## Calculated band gap and electron affinity of single layers that contain selenium

The table below gives the band gap and electron affinity of 7 single layers that contain selenium, all calculated with LDA in VASP 6.6.1. The calculations start from structures relaxed beforehand with rev-vdW-DF2.

```json
[
  {"crystal": "MoSe2", "band gap (eV)": 1.514, "electron affinity (eV)": 4.1},
  {"crystal": "CdPSe3", "band gap (eV)": 1.215, "electron affinity (eV)": 4.6},
  {"crystal": "Ge2SeS", "band gap (eV)": 1.186, "electron affinity (eV)": 3.6},
  {"crystal": "Ge4SeS3", "band gap (eV)": 1.116, "electron affinity (eV)": 3.7},
  {"crystal": "GeSe", "band gap (eV)": 1.050, "electron affinity (eV)": 3.7},
  {"crystal": "Sc2Ge2Se5", "band gap (eV)": 0.869, "electron affinity (eV)": 5.2},
  {"crystal": "Ge4Te2SeS", "band gap (eV)": 0.743, "electron affinity (eV)": 4.0}
]
```

Across the table, the band gap does not follow the electron affinity in any evident way. At one end of the range stands MoSe2, with a band gap of 1.514 eV. At the other stands Ge4Te2SeS, with 0.743 eV.